**Computed distance to the site's neighbours, maximum gap near the Fermi level, substitution energy and change in volume per atom for a set of bismuth-doped crystals**

The distance to the site's neighbours, maximum gap near the Fermi level, substitution energy and change in volume per atom given below for 17 bismuth-doped crystals were obtained from PBEsol calculations performed with the unnamed plane-wave code.

| crystal | crystal structure | defect | mean distance to neighbours (Å) | max. gap near the Fermi level (eV) | substitution energy (eV) | change in volume (%) |
|---|---|---|---|---|---|---|
| Mg7ZnS8 | Cmmm | Bi-doped, cell of 48 atoms | 2.711 | 1.823 | 4.03 | 2.567 |
| Si5Ge7 | C2 | Bi-doped, cell of 36 atoms | 2.697 | 0.370 | 1.38 | 1.890 |
| Cs2TeCl6 | Fm-3m | Bi-doped, cell of 36 atoms | 2.629 | 2.405 | −0.31 | −0.332 |
| GaP | zinc blende | Bi-doped, cell of 32 atoms | 2.616 | 1.059 | 1.64 | 2.845 |
| ZnS | zinc blende | Bi-doped, cell of 32 atoms | 2.591 | 1.167 | 3.88 | 3.034 |
| BeTe | wurtzite | Bi-doped, cell of 36 atoms | 2.474 | 1.772 | 2.29 | 0.178 |
| MgZnO2 | R-3m | Bi-doped, cell of 32 atoms | 2.333 | 1.476 | 4.13 | 6.485 |
| SrSc2O4 | Cmcm | Bi-doped, cell of 42 atoms | 2.332 | 2.069 | 6.60 | 2.624 |
| KMgScN2 | P-4m2 | Bi-doped, cell of 40 atoms | 2.315 | 0.953 | 3.04 | 6.089 |
| Mg3Zn2O5 | I4/mmm | Bi-doped, cell of 50 atoms | 2.313 | 1.694 | 6.95 | 4.874 |
| Mg2ZnO3 | P-3m1 | Bi-doped, cell of 48 atoms | 2.304 | 1.639 | 7.63 | 4.926 |
| HfSiC2 | Cmc2_1 | Bi-doped, +1.5% biaxial strain in the (10-10) plane, cell of 32 atoms | 2.294 | 0.442 | 3.28 | 2.158 |
| ZrO2 | rutile | Bi-doped, cell of 24 atoms | 2.216 | 2.304 | 7.82 | 2.394 |
| Sr2SnO4 | Cmce | Bi-doped, cell of 28 atoms | 2.204 | 1.905 | 2.95 | 4.082 |
| HfTi3O8 | Cm | Bi-doped, cell of 36 atoms | 2.177 | 1.231 | 7.18 | 3.964 |
| TiO2 | I4_1/amd | Bi-doped, cell of 30 atoms | 2.157 | 1.237 | 7.67 | 4.995 |
| SiO2 | C2/c | Bi-doped, cell of 24 atoms | 2.108 | 3.928 | 7.26 | 4.332 |

In most cases, a crystal whose distance to the site's neighbours is larger has a substitution energy that is lower. A comparison of Bi-doped SrSc2O4 and Bi-doped Sr2SnO4 runs against this tendency. Bi-doped SrSc2O4 has the larger distance to the site's neighbours of the two (2.332 Å against 2.204 Å), while its substitution energy (6.60 eV) is higher than that of Bi-doped Sr2SnO4 (2.95 eV).

The 9 crystals that contain oxygen have a mean distance to the site's neighbours of 2.238 Å, compared with 2.541 Å for the remainder. The distance to the site's neighbours ranges from 2.108 Å for Bi-doped SiO2 to 2.711 Å for Bi-doped Mg7ZnS8. A similar distance to the site's neighbours does not imply a similar substitution energy: Bi-doped SrSc2O4 and Bi-doped KMgScN2 have a distance to the site's neighbours of 2.332 Å and 2.315 Å respectively, whereas their substitution energies are 6.60 eV and 3.04 eV. Defect energies are reported for neutral defects, with atoms exchanged with the pure elements.